Point defects in crystals that contain carbon compared by change in volume per atom and distance to the site's neighbours

For 10 point defects in crystals that contain carbon, the table gives the change in volume per atom and distance to the site's neighbours as calculated with PET-MAD-S 1.6 in UPET.

```
crystal	crystal structure	defect	change in volume (%)	mean distance to neighbours (Å)
Ga2Mo2C	P6_3/mmc	25% V	-2.365	2.018
NbSiC2	P3m1	16.7% N	-1.750	2.075
ZrHfCN	R3m	Ti-doped, cell of 28 atoms	-1.205	2.258
Si2GeC	R3m	14.3% P	-1.091	2.035
Hf2SnC	P6_3/mmc	25% N	-0.848	2.255
Ti2AlW2C3	P3m1	25% Ge	-0.506	2.900
ScRu3C	Pm-3m	12.5% Hf	0.094	2.849
Ti8C5	R-3m	Sc-doped, cell of 26 atoms	1.437	2.245
Hf3TiC4	Pm-3m	Si-doped, cell of 32 atoms	2.957	2.458
B13C2	R-3m	Se-doped, cell of 30 atoms	3.260	1.865
```

We find no clear connection between the change in volume per atom and the distance to the site's neighbours of these crystals. Ti2AlW2C3 with 25% Ge has the largest distance to the site's neighbours in the table (2.900 Å), and Se-doped B13C2 has the smallest distance to the site's neighbours (1.865 Å).